Calculations with PET-MAD-S 1.6 in UPET were carried out for 9 crystals of space group I4/mmm. The table gives the resulting volume per atom, elastic constant C33 and elastic constant C13.

| crystal | volume per atom (Å³) | C33 (GPa) | C13 (GPa) |
|---|---|---|---|
| Bi2SeO2 | 18.57 | 118.47 | 43.4 |
| Nb2VCN2 | 10.46 | 425.44 | 106.4 |
| Sr2ZnP2 | 29.55 | 96.45 | 8.3 |
| Zr2NbMo2C5 | 11.55 | 568.63 | 102.7 |
| Li3AuBr4 | 22.13 | 36.01 | 19.5 |
| Cu2Sn | 15.60 | 225.98 | 83.1 |
| Na2Ga3 | 23.02 | 54.48 | 11.3 |
| Na4MgTe2Br2 | 27.14 | 36.55 | 13.7 |
| Ca2Bi | 32.87 | 84.51 | 13.9 |

There is a general tendency for the volume per atom to be smaller in crystals whose elastic constant C13 is higher. Ca2Bi and Na2Ga3 run against this tendency. Ca2Bi has the higher elastic constant C13 of the two (13.9 GPa against 11.3 GPa), yet its volume per atom is larger (32.87 Å³ against 23.02 Å³). Of the crystals in the table, Ca2Bi has the largest volume per atom (32.87 Å³) and Nb2VCN2 the smallest (10.46 Å³).